In UPET, with PET-MAD-S 1.6, the mean nearest-neighbour distance and density were calculated for 12 crystals of space group Imm2, and the table reports the results. Mean atomic masses in the table follow directly from the formulas and are not results of the calculations.

| crystal | mean atomic mass (u) | mean nearest-neighbour distance (Å) | density (g/cm³) |
|---|---|---|---|
| AlGa2P3 | 43.23 | 2.361 | 3.5 |
| MgCd2S3 | 57.55 | 2.480 | 3.9 |
| Si3Ge2C | 40.25 | 2.075 | 4.0 |
| Al2BAs3 | 48.26 | 2.223 | 4.1 |
| Ga2InP3 | 57.86 | 2.388 | 4.4 |
| Al3SbN2 | 38.45 | 2.051 | 4.4 |
| Ge2N2O | 37.85 | 1.785 | 4.6 |
| Si2Ge3Pb | 80.21 | 2.453 | 5.5 |
| ZnCd2Te3 | 112.17 | 2.712 | 5.7 |
| Cu2GeTe3 | 97.09 | 2.567 | 6.0 |
| InSbTe2Se | 114.15 | 3.009 | 6.5 |
| ZnAg3 | 97.25 | 2.790 | 9.8 |

The highest density in the table belongs to ZnAg3 (9.8 g/cm³), the lowest to AlGa2P3 (3.5 g/cm³). Crystals with a higher density mostly have a higher mean atomic mass as well. An exception is Ge2N2O against MgCd2S3: Ge2N2O has the higher density of the two (4.6 g/cm³ against 3.9 g/cm³), yet its mean atomic mass of 37.85 u is lower than that of MgCd2S3 (57.55 u). For MgCd2S3, the volume per atom is 24.398 Å³, while for Ge2N2O it is 13.786 Å³. That difference makes MgCd2S3 the less dense of the two despite its heavier atoms. Of the entries, 3 contain aluminium, and their mean density is 4.0 g/cm³, compared with 5.6 g/cm³ for the remaining crystals.